Crystals that contain germanium and their c-axis lattice thermal conductivity at 300 K and volume per atom

This table covers 19 crystals that contain germanium. It shows the c-axis lattice thermal conductivity at 300 K and volume per atom of each. The values were computed with r2SCAN, using the unnamed code.

```
crystal     structure  c-axis lattice thermal conductivity at 300 K (W/(m K))  volume per atom (Å³)
ZnCu2GeTe4      I-42m                                                     9.0                27.200
Ge11Sn3           R3m                                                    17.1                25.418
Ge3Sn3N8         R-3m                                                    35.5                11.552
HfGe2N4           R3m                                                     4.8                11.206
Zn2SiGeAs4        I-4                                                    19.1                22.009
CuGeAsTe          R3m                                                    11.7                24.547
Zr3Ge3N8         R-3m                                                     7.7                11.937
ZnCu2GeSe4        I-4                                                     6.5                21.767
Zn2GeSnAs4        I-4                                                    16.2                23.898
Ge3Sn           P-3m1                                                    17.7                25.809
Si7Ge             R3m                                                    48.6                20.445
Si3Ge5            R3m                                                    26.8                21.734
ZnCu2GeS4         I-4                                                     8.7                18.531
ZnCu2GeTe4        I-4                                                     9.3                27.184
Ge5Sn3            R3m                                                     8.3                27.435
HfGe2SnO8         I-4                                                     4.6                10.341
CdAg2GeSe4      I-42m                                                     0.5                26.447
Cd2GeSnAs4        I-4                                                     7.3                26.792
Si3Ge11           R3m                                                    30.5                22.163
```

The highest c-axis lattice thermal conductivity at 300 K belongs to Si7Ge, with 48.6 W/(m K). The lowest belongs to CdAg2GeSe4, with 0.5 W/(m K). Knowing the volume per atom does not help to predict the c-axis lattice thermal conductivity at 300 K for these crystals.

Only one element differs along ZnCu2GeS4 8.7 W/(m K), ZnCu2GeSe4 6.5 W/(m K), ZnCu2GeTe4 (I-4) 9.3 W/(m K). It moves down its group. The c-axis lattice thermal conductivity at 300 K does not follow a single direction. The 4 crystals that contain silicon have a mean c-axis lattice thermal conductivity at 300 K of 31.2 W/(m K). The remaining crystals average 11.0 W/(m K).